### Effective hole mass, volume per atom and effective electron mass across a set of crystals that contain lithium

Here we look at 16 crystals that contain lithium. For each one, the effective hole mass, volume per atom and effective electron mass were computed with PBE+D3, using SIESTA 5.4.2, and the results are collected in the table.

| crystal | hole mass (mₑ) | volume per atom (Å³) | electron mass (mₑ) |
|---|---|---|---|
| LiAlO2 (R-3m) | 1.753 | 8.1 | 0.510 |
| LiBiO3 (R-3) | 3.271 | 12.8 | 0.314 |
| Li3P (P6_3/mmc) | 0.675 | 14.2 | 0.298 |
| Li4AsH (I4_1/a) | 0.938 | 14.4 | 0.300 |
| LiZnP (half-Heusler) | 0.230 | 15.3 | 0.281 |
| CsLiZnF4 (P4/mmm) | 1.614 | 16.4 | 0.534 |
| LiMgP (half-Heusler) | 0.382 | 17.8 | 0.317 |
| LiCdP (half-Heusler) | 0.167 | 18.4 | 0.080 |
| LiBr (rock salt) | 1.039 | 20.0 | 0.315 |
| KLi3Br4 (Pm-3m) | 0.982 | 25.3 | 0.378 |
| KNaLi2I2Cl2 (R3m) | 0.822 | 27.1 | 0.398 |
| LiAuIBr (P3m1) | 0.797 | 27.2 | 0.236 |
| KLiBr2 (P4/mmm) | 1.127 | 29.6 | 0.420 |
| LiGaTe2 (I-42d) | 0.330 | 30.0 | 0.226 |
| LiInTe2 (I-42d) | 0.354 | 32.9 | 0.198 |
| K3LiBr4 (Pm-3m) | 1.253 | 33.3 | 0.445 |

Sort the rows by effective hole mass and the effective electron mass mostly climbs along with it, so a larger effective hole mass usually means a larger effective electron mass. Not every pair follows this rule. LiBiO3 has a larger effective hole mass than KNaLi2I2Cl2 (3.271 mₑ against 0.822 mₑ), yet its effective electron mass is smaller: 0.314 mₑ against 0.398 mₑ. Li4AsH and LiMgP break the trend as well: Li4AsH has the larger effective hole mass (0.938 mₑ against 0.382 mₑ), yet its effective electron mass of 0.300 mₑ is smaller than the 0.317 mₑ of LiMgP.